**Crystals that contain aluminium compared by formation energy, density and Fermi velocity**

The formation energy, density and Fermi velocity of 9 crystals that contain aluminium were calculated with VASP 6.6.1 at the PBEsol level and are collected in the table. Unlike the other columns, the mean atomic mass comes straight from the formula rather than from the calculations.

```
crystal,formation energy (eV/atom),density (g/cm³),mean Fermi velocity (×10⁵ m/s),mean atomic mass (u)
AlCuPd2 (Heusler),-0.6319,9.4,7.228,76
NbAlRhRu (P4mm),-0.6217,9.4,4.139,81
AlCu2Pt (Heusler),-0.3596,11.2,10.298,87
AlCoNiRh (I-4m2),-0.3474,8.6,2.544,62
NbAl2Ni (I-4m2),-0.2691,5.9,2.953,51
Al3Ru (R-3m),-0.2278,5.0,7.395,46
Al2Cu (Immm),-0.0695,4.6,10.876,39
LuAlNiRe (F-43m),-0.0464,12.0,3.982,112
TiAlCo (half-Heusler),0.4343,4.6,3.143,45
```

On the whole, the density is higher where the mean atomic mass is higher.